Here we look at 9 point defects in crystals that contain platinum. Their distance to the site's neighbours and density of states near the Fermi level were calculated in VASP 6.6.1 with PBEsol, and the table below shows the results.

```
crystal       crystal structure                      defect  mean distance to neighbours (Å)  DOS within 0.4 eV of the Fermi level (states/eV per atom)
PtBiSb                       R3                      25% In                            2.795                                                       0.44
PtBi                  NiAs type                    6.25% Sn                            2.776                                                       0.46
Ni5Pt3Si2Ge2               P3m1                    11.1% Zn                            2.706                                                       0.38
NiPt3Si4                     Pm                    6.25% Sb                            2.684                                                       0.29
CoCu2Pt3                   P3m1                    8.33% Ir                            2.680                                                       0.78
Co5PdPt4                 P4/mmm                    12.5% Au                            2.659                                                       1.21
Al2CuPt                    P4mm  Ni-doped, cell of 32 atoms                            2.642                                                       0.33
MnFe2Ni6Pt3                Pmm2                    16.7% Li                            2.593                                                       0.82
Co3Pt5Si7Ge                  Pm                    7.14% Al                            2.573                                                       0.25
```

A plot of the distance to the site's neighbours against the density of states near the Fermi level would show the points scattered without a clear trend. Grouping the crystals gives the following means for the density of states near the Fermi level: 0.31 states/eV per atom for the 3 that contain silicon, and 0.67 states/eV per atom for the remainder. The density of states near the Fermi level ranges from 0.25 states/eV per atom for Co3Pt5Si7Ge with 7.14% Al up to 1.21 states/eV per atom for Co5PdPt4 with 12.5% Au.